The table below gives the substitution energy, maximum gap near the Fermi level and change in volume per atom of 9 point defects in crystals that contain gallium, calculated with PBEsol in the unnamed plane-wave code.

```
crystal        crystal structure                      defect  substitution energy (eV)  max. gap near the Fermi level (eV)  change in volume (%)
Al3Ga2InAs3P3                 Cm  Si-doped, cell of 36 atoms                     1.922                               1.202                  0.55
AlGaO3                       R32  Ge-doped, cell of 40 atoms                     5.741                               3.177                  2.07
Ga2Ag2TeS3                    C2   P-doped, cell of 32 atoms                     1.395                               0.543                 −0.06
GaAs                    wurtzite  Bi-doped, cell of 48 atoms                     1.136                               0.285                  1.39
SrGa2Te4                    Cccm  Ba-doped, cell of 28 atoms                    −0.273                               0.258                  1.55
ScGa2InO6                     R3  Ge-doped, cell of 40 atoms                     6.292                               2.393                 −0.12
Ga5As3P2                     R3m  Sb-doped, cell of 40 atoms                     0.752                               0.595                  1.27
Sc2AlGaO6                     R3  Zn-doped, cell of 40 atoms                     3.022                               4.109                  0.38
MgScGaSnN4                    Pm  Si-doped, cell of 32 atoms                     3.647                               0.500                  4.34
```

You will see that substitution energy and maximum gap near the Fermi level tend to rise together: where the substitution energy is higher, the maximum gap near the Fermi level is mostly larger as well. Ge-doped ScGa2InO6 and Zn-doped Sc2AlGaO6 run against this: Ge-doped ScGa2InO6 has the higher substitution energy (6.292 eV against 3.022 eV), yet its maximum gap near the Fermi level is smaller (2.393 eV against 4.109 eV). Si-doped MgScGaSnN4 and Si-doped Al3Ga2InAs3P3 likewise do not follow the tendency. With 3.647 eV, Si-doped MgScGaSnN4 has the higher substitution energy (compared with 1.922 eV for Si-doped Al3Ga2InAs3P3), but the maximum gap near the Fermi level of Si-doped MgScGaSnN4 is smaller, 0.500 eV as opposed to 1.202 eV. The mean maximum gap near the Fermi level is 3.226 eV for the 3 crystals that contain oxygen and 0.564 eV for all the others. Of all the crystals listed, Zn-doped Sc2AlGaO6 has the largest maximum gap near the Fermi level (4.109 eV) and Ba-doped SrGa2Te4 the smallest (0.258 eV). The defects are neutral, and their energies are for atoms exchanged with the pure elements.